The table lists the minimum direct gaps of 10 crystals of space group R3m, calculated with LDA in FLEUR. The calculations rest on structures relaxed earlier with PBEsol. The mean atomic mass is not a calculated result but follows directly from the chemical formula.

\begin{tabular}{lrr}
\hline
crystal & mean atomic mass (u) & minimum direct gap (eV) \\
\hline
AlCdSbSe & 85 & 0.267 \\
AlInAs2 & 73 & 0.368 \\
Sc2Ni2SnTe & 76 & 0.767 \\
InAlN2 & 42 & 0.873 \\
ZnCdSeS & 72 & 0.933 \\
ZrSiC2 & 36 & 0.954 \\
AlInCdO4 & 45 & 1.108 \\
HfSiC2 & 58 & 1.175 \\
TiSiC2 & 25 & 1.322 \\
BaCaCl2F2 & 48 & 5.360 \\
\hline
\end{tabular}

Ordered by mean atomic mass, the crystals fall roughly into the reverse order of minimum direct gap. HfSiC2 is an exception: its mean atomic mass is higher than that of InAlN2 (58 u against 42 u), yet its minimum direct gap is larger (1.175 eV against 0.873 eV). At the top of the minimum direct gap scale stands BaCaCl2F2 with 5.360 eV, at the bottom AlCdSbSe with 0.267 eV. Replacing one element by its heavier group neighbours does not shift the minimum direct gap steadily either way: TiSiC2 1.322 eV, ZrSiC2 0.954 eV, HfSiC2 1.175 eV.